For 8 crystals that contain indium, the band gaps were calculated with rev-vdW-DF2 in CP2K and are given below. Before these calculations, all structures were relaxed with r2SCAN. The mean atomic mass follows directly from the composition and is not a calculated quantity.

```
crystal,structure,mean atomic mass (u),band gap (eV)
In6SbAs3P2,P3m1,91.45,0.000
In5BN6,P3m1,55.75,0.000
AlGaInP3,Cm,50.74,1.555
Sc3In2N5,Immm,43.45,1.113
Ga2In3As5,C2,85.85,0.000
Al5InN6,Cm,27.81,2.680
GaIn3Se4,Cmmm,91.26,0.000
Ga2In2AsP3,Pmm2,67.12,0.425
```

Band gap and mean atomic mass mostly move in opposite directions in this set. The trend does not hold for AlGaInP3 compared with Sc3In2N5. With a band gap of 1.555 eV against 1.113 eV, AlGaInP3 still has the higher mean atomic mass, 50.74 u against 43.45 u. The 3 crystals that contain arsenic have a mean band gap of 0.142 eV. For the others, the mean is 1.070 eV.